### Results for crystals that contain hydrogen: mean nearest-neighbour distance and density

I computed the mean nearest-neighbour distance and density for 10 crystals that contain hydrogen with MACE-MPA-0+D3(BJ), using MACE 0.3.16, and collect the results in the following table. Unlike the other columns, the mean atomic mass comes from the formula and not from any calculation.

```
crystal	mean atomic mass (u)	mean nearest-neighbour distance (Å)	density (g/cm³)
Ca5As3H (P6_3/mcm)	47.35	2.82	3.5
RbInH4 (I-4m2)	34.05	1.97	3.1
NaCaSiHO4 (P2_1)	19.52	1.63	2.8
BaP2H4O4 (Ccce)	24.30	1.58	2.9
H2S (P4_2nm)	11.36	1.37	1.3
Zn3H4O5 (P-3m1)	23.35	1.36	4.5
LiHO (R3m)	7.98	1.32	1.7
Li3AgH8N4 (I-4)	12.05	1.31	2.3
H4SeCN2 (P-42_1m)	15.38	1.17	1.9
H2O (P4_2nm)	6.00	0.99	1.5
```

In most cases, the crystal with the larger mean nearest-neighbour distance also has the higher mean atomic mass. Not every pair follows this. For H2S the mean nearest-neighbour distance is 1.37 Å and for H4SeCN2 it is 1.17 Å, so H2S has the larger mean nearest-neighbour distance, yet the mean atomic mass of H2S, 11.36 u, is lower than that of H4SeCN2, 15.38 u. The mean nearest-neighbour distance ranges from 0.99 Å for H2O up to 2.82 Å for Ca5As3H.